**Computed longitudinal speed of sound, mean nearest-neighbour distance and Debye temperature of selected crystals of four elements**

For 12 crystals of four elements, longitudinal speed of sound, mean nearest-neighbour distance and Debye temperature were computed at the MACE-MPA-0 level using MACE and are summarized in the table.

| crystal | structure | longitudinal speed of sound (km/s) | mean nearest-neighbour distance (Å) | elastic Debye temperature (K) |
|---|---|---|---|---|
| YScSi2O7 | C2 | 7.9 | 1.741 | 598.9 |
| Y2Si3N4O3 | P-42_1m | 8.3 | 1.806 | 678.7 |
| YNbMn2O6 | Cc | 5.4 | 2.027 | 317.9 |
| BaSrTi2O6 | Fm-3m | 7.6 | 2.160 | 628.5 |
| Ba2TiNbO6 | Fm-3m | 6.7 | 2.210 | 520.1 |
| Zn3Si2GeP6 | C2 | 6.1 | 2.318 | 400.3 |
| Ni2Ru5Si2Ge2 | P3m1 | 5.4 | 2.464 | 271.9 |
| ZnCd2HgS4 | Pm | 3.8 | 2.468 | 206.0 |
| HfPtSn2Se8 | C2/m | 2.6 | 2.613 | 160.6 |
| GaInTeSe | C2 | 2.2 | 2.709 | 141.2 |
| AlGaInSb3 | P3m1 | 3.9 | 2.711 | 220.0 |
| Sn4Pb2Se5S | Cm | 3.3 | 2.998 | 189.7 |

Crystals with a larger mean nearest-neighbour distance tend to have a lower longitudinal speed of sound. For Ba2TiNbO6 and YNbMn2O6 the trend does not hold: Ba2TiNbO6 has the larger mean nearest-neighbour distance (2.210 Å, 2.027 Å for YNbMn2O6), and its longitudinal speed of sound of 6.7 km/s is higher than the 5.4 km/s of YNbMn2O6.

AlGaInSb3 and HfPtSn2Se8 also depart from the trend. AlGaInSb3 has the larger mean nearest-neighbour distance (2.711 Å against 2.613 Å), but its longitudinal speed of sound is higher than that of HfPtSn2Se8 (3.9 km/s against 2.6 km/s). Sn4Pb2Se5S has the largest mean nearest-neighbour distance in the table (2.998 Å), and YScSi2O7 has the smallest mean nearest-neighbour distance (1.741 Å).